**Density of states near the Fermi level and work function for films with (110) faces**

The following table gives density of states near the Fermi level and work function for 8 films with (110) faces. These are calculated values, obtained with SIESTA at the optB88-vdW level. The geometries used here are those obtained from an earlier relaxation with PBEsol.

```
crystal	crystal structure	film	DOS within 0.2 eV of the Fermi level (states/eV per atom)	work function (eV)
Al2NiRh(110)	P4/mmm	6.2 Å	0.506	4.74
V2W3(110)	C2/m	12.3 Å	0.814	4.15
HfTiSi4(110)	F222	4.2 Å	0.429	3.51
Fe2NiPt(110)	Pmmm	8.5 Å	0.851	4.94
HfTiSi2Ge2(110)	F222	8.6 Å	0.611	4.00
AlPd(110)	CsCl type	10.8 Å	0.329	4.73
Hf2Au(110)	–	9 Å, Au at the surface	1.337	3.58
Hf4CdAu(110)	–	9 Å, Cd at the surface	1.291	4.01
```

For density of states near the Fermi level, the extremes are Hf2Au(110) at 1.337 states/eV per atom and AlPd(110) at 0.329 states/eV per atom, the former being the highest and the latter the lowest in the table. No clear trend links work function with density of states near the Fermi level across these crystals. HfTiSi2Ge2(110) and Hf4CdAu(110) are almost level on work function, at 4.00 eV and 4.01 eV, yet the density of states near the Fermi level is 0.611 states/eV per atom for the one and 1.291 states/eV per atom for the other.